### Effective electron mass and band gap for a set of crystals that contain hafnium

For 7 crystals that contain hafnium, the effective electron mass and band gap were calculated with vdW-DF-C09, using SIESTA. The values are collected below. Before these calculations, the structures had been relaxed with PBEsol. The mean atomic mass is read off the formula, so it does not depend on the calculations.

| crystal | structure | mean atomic mass (u) | electron mass (mₑ) | band gap (eV) |
|---|---|---|---|---|
| HfGeO4 | P-4m2 | 52.5 | 0.25 | 1.1 |
| HfSnO4 | P-4m2 | 60.2 | 0.28 | 1.8 |
| ZrHfTiGeO8 | Pm | 43.2 | 0.80 | 1.8 |
| HfSiO4 | P-4m2 | 45.1 | 0.34 | 2.3 |
| Sr2ZrHfO6 | P4mm | 54.1 | 0.56 | 3.4 |
| Sr2ZrHfO6 | I4/m | 54.1 | 0.66 | 3.8 |
| ZrHfO4 | P-4m2 | 55.6 | 0.82 | 4.2 |

Crystals with a larger band gap mostly have a larger effective electron mass as well, though not in every case. Compare Sr2ZrHfO6 (P4mm) and ZrHfTiGeO8: the band gap is 3.4 eV for Sr2ZrHfO6 (P4mm) and 1.8 eV for ZrHfTiGeO8, while the effective electron mass is 0.56 mₑ and 0.80 mₑ. So here the larger band gap goes with the smaller effective electron mass. The series HfSiO4 2.3 eV, HfGeO4 1.1 eV, HfSnO4 1.8 eV differs in one element only, taken from successive rows of one group. The band gap shows no steady trend. Averaged over the 4 crystals that contain zirconium, the band gap is 3.3 eV. Over the rest it is 1.7 eV. The band gap is largest for ZrHfO4 (4.2 eV) and smallest for HfGeO4 (1.1 eV).